Calculated formation energy and transverse speed of sound for crystals of three elements

PBEsol calculations in Quantum ESPRESSO 7.5 gave the formation energy and transverse speed of sound listed here for 11 crystals of three elements.

```
crystal      structure  formation energy (eV/atom)  transverse speed of sound (km/s)
Cs4ICl3          Im-3m                       -1.90                              1.50
ScInN2        I4_1/amd                       -0.93                              4.17
Zn3BeS4           P3m1                       -0.86                              3.12
Hf3MoC4          Pm-3m                       -0.72                              4.03
Zn4TeS3           P3m1                       -0.66                              2.53
Y3Cu2Au          P-3m1                       -0.44                              2.17
HfNiPb    half-Heusler                       -0.37                              2.38
Ba3ZnCd2         P-3m1                       -0.24                              1.65
Hg2SeS            P3m1                       -0.18                              1.36
B2AsN            P-4m2                        0.01                              6.03
WSiC2           Pmc2_1                        0.32                              3.61
```

Of all entries, B2AsN has the highest transverse speed of sound (6.03 km/s) and Hg2SeS the lowest transverse speed of sound (1.36 km/s). In this table, formation energy and transverse speed of sound show no clear relation.